# Density of states near the Fermi level and lattice parameter a for a set of crystals of space group Cmmm that contain ruthenium

Listed below are the density of states near the Fermi level and lattice parameter a of 6 crystals of space group Cmmm that contain ruthenium, as calculated in SIESTA 5.4.2 with LDA. The mean atomic mass requires no calculation. It is obtained from the formula of each crystal.

| crystal | mean atomic mass (u) | DOS within 0.2 eV of the Fermi level (states/eV per atom) | a (Å) |
|---|---|---|---|
| TiRu4Mo3 | 92.5 | 0.60 | 6.759 |
| TiNb3Ru4 | 91.4 | 0.96 | 6.603 |
| TiTa3Ru4 | 124.4 | 0.92 | 6.529 |
| IrRuO4 | 59.5 | 0.45 | 6.266 |
| Al4NiIr2Ru | 81.5 | 0.30 | 5.838 |
| Al4Co2PtRu | 65.2 | 0.36 | 5.738 |

The density of states near the Fermi level and the lattice parameter a tend to increase together: crystals with a higher density of states near the Fermi level mostly show a larger lattice parameter a. TiNb3Ru4 departs from this tendency: its density of states near the Fermi level is higher than that of TiRu4Mo3 (0.96 states/eV per atom against 0.60 states/eV per atom), yet its lattice parameter a is smaller (6.603 Å against 6.759 Å). Among these crystals, the lattice parameter a is largest for TiRu4Mo3 (6.759 Å) and smallest for Al4Co2PtRu (5.738 Å).